Calculations with LDA in GPAW give the minimum direct gap and mean nearest-neighbour distance of the 8 sheets that contain phosphorus shown in the table.

| crystal | form | minimum direct gap (eV) | mean nearest-neighbour distance (Å) |
|---|---|---|---|
| TiPI | single layer | 0.8 | 2.5302 |
| GaP | single layer | 2.1 | 2.2437 |
| AlP | single layer | 2.6 | 2.2502 |
| BP | 4 layers | 0.6 | 1.8371 |
| ZrHfP2I2 | single layer | 0.9 | 2.6989 |
| SrPbPI | single layer | 1.2 | 2.9338 |
| MoPBr | single layer | 0.3 | 2.4799 |
| B3P2N | single layer | 0.8 | 1.5813 |

No consistent connection between minimum direct gap and mean nearest-neighbour distance appears in the table. The largest minimum direct gap, 2.6 eV, belongs to AlP, the smallest, 0.3 eV, to MoPBr.